### Computed substitution energy, change in volume per atom and distance to the site's neighbours of sulfur-doped crystals that contain nitrogen

14 sulfur-doped crystals that contain nitrogen, each with its substitution energy, change in volume per atom and distance to the site's neighbours. The numbers come from my PBE calculations in VASP 6.6.1.

| crystal | crystal structure | defect | substitution energy (eV) | change in volume (%) | mean distance to neighbours (Å) |
|---|---|---|---|---|---|
| Sr2NCl | R-3m | S-doped, cell of 28 atoms | −1.5 | 2.5 | 2.889 |
| InN | zinc blende | S-doped, cell of 32 atoms | −0.8 | 3.6 | 2.536 |
| SrMg2N2 | P-3m1 | S-doped, cell of 30 atoms | −0.3 | 4.2 | 2.510 |
| Zr2CN | P4/mmm | S-doped, cell of 32 atoms | 1.7 | 2.8 | 2.503 |
| HfN | rock salt | S-doped, cell of 32 atoms | 2.9 | 3.1 | 2.461 |
| YSc5N6 | P2/m | S-doped, cell of 24 atoms | 0.6 | 4.0 | 2.454 |
| Zn3BN3 | P4/mmm | S-doped, cell of 28 atoms | −0.3 | 4.7 | 2.387 |
| AlGaAsN | R3m | S-doped, cell of 28 atoms | −1.6 | −0.5 | 2.375 |
| MoN | P6_3mc | S-doped, cell of 32 atoms | 1.7 | 2.8 | 2.372 |
| TaW2N3 | P-6m2 | S-doped, cell of 24 atoms | 1.6 | 3.7 | 2.365 |
| Ti4CN3 | P4/mmm | S-doped, cell of 32 atoms | 2.4 | 3.7 | 2.344 |
| Ge3N4 | P6_3/m | S-doped, cell of 28 atoms | 2.6 | 4.8 | 2.317 |
| Si3N4 | P6_3/m | S-doped, cell of 42 atoms | 5.6 | 3.0 | 2.156 |
| B6PN5 | Cm | S-doped, cell of 36 atoms | 5.6 | 3.8 | 1.869 |

A larger distance to the site's neighbours tends to go with a lower substitution energy, though not in every case. Compare S-doped HfN and S-doped TaW2N3. The distance to the site's neighbours of S-doped HfN is larger (2.461 Å against 2.365 Å), but its substitution energy, 2.9 eV, is higher than that of S-doped TaW2N3, 1.6 eV. S-doped Sr2NCl has the largest distance to the site's neighbours in the table, 2.889 Å. S-doped B6PN5 has the smallest, 1.869 Å. Neutral defects only. Each energy is for atoms exchanged with the pure elements.